This memo covers 11 crystals of space group P-3m1. Their elastic constant C44, Debye temperature and Young's modulus were calculated with MACE using MACE-MPA-0, and the results are tabulated below.

| crystal | C44 (GPa) | elastic Debye temperature (K) | Young's modulus (GPa) |
|---|---|---|---|
| BaMg2Bi2 | 23.59 | 188 | 50.0 |
| Ni6Cu2AuSn3 | 28.91 | 228 | 76.8 |
| CoAgSn2 | 39.03 | 243 | 86.2 |
| TiMnSb2 | 74.03 | 275 | 90.0 |
| CoAg | 33.37 | 296 | 118.5 |
| MgHfIn2O6 | 46.21 | 360 | 117.4 |
| Ta2Co3Si4 | 73.04 | 374 | 165.7 |
| Hf3Nb2MoN6 | 143.02 | 438 | 255.2 |
| Ba2SrHf3O9 | 103.14 | 475 | 242.8 |
| W2TeO9 | 180.31 | 583 | 282.7 |
| TiMo3N4 | 160.41 | 727 | 470.7 |

Crystals whose Debye temperature is higher mostly show a higher Young's modulus as well. Compare MgHfIn2O6 with CoAg: Debye temperature 360 K against 296 K, Young's modulus 117.4 GPa against 118.5 GPa. Here the higher Debye temperature comes with a lower Young's modulus, contrary to the tendency. At the top of the range for Debye temperature is TiMo3N4, with 727 K. At the bottom is BaMg2Bi2, with 188 K.